# Calculated surface energy and density of states near the Fermi level for films with (010) faces that contain germanium

For 12 films with (010) faces that contain germanium I calculated the surface energy and density of states near the Fermi level with PBEsol, using VASP. The results are in the table below.

| crystal | crystal structure | film | surface energy (J/m²) | DOS within 0.2 eV of the Fermi level (states/eV per atom) |
|---|---|---|---|---|
| NiPdGe2(010) | Pmc2_1 | 18.0 Å | 1.672 | 0.41 |
| Zr2ZnNiGe2(010) | Immm | 3.8 Å | 2.035 | 0.92 |
| WMoSi3Ge(010) | Amm2 | 4.6 Å | 2.283 | 0.67 |
| Na6ZnGe2(010) | C2/m | 10.4 Å | 0.439 | 0.21 |
| PdIrGe2(010) | Pmc2_1 | 6.2 Å | 1.724 | 0.32 |
| PtIrSiGe(010) | P2_1/m | 7.2 Å | 1.906 | 0.46 |
| Si2GeSn(010) | Cm | 10.3 Å | 0.727 | 0.41 |
| CoPtSiGe(010) | Pmc2_1 | 12.1 Å | 2.003 | 0.36 |
| NiPtGe2(010) | P2_1/m | 3.6 Å | 1.187 | 0.50 |
| Pt3Ge(010) | C2/m | 7.8 Å | 2.033 | 0.68 |
| TaWSi2Ge2(010) | Amm2 | 9.3 Å | 2.200 | 0.57 |
| PdPtGe2(010) | Pmn2_1 | 5.7 Å | 1.502 | 0.52 |

Of all entries, Zr2ZnNiGe2(010) has the highest density of states near the Fermi level, at 0.92 states/eV per atom, and Na6ZnGe2(010) has the lowest, at 0.21 states/eV per atom. Sorting by surface energy puts the crystals roughly, but not exactly, in order of rising density of states near the Fermi level. One exception is CoPtSiGe(010): its surface energy is higher than that of NiPtGe2(010) (2.003 J/m² against 1.187 J/m²), yet its density of states near the Fermi level is lower (0.36 states/eV per atom against 0.50 states/eV per atom).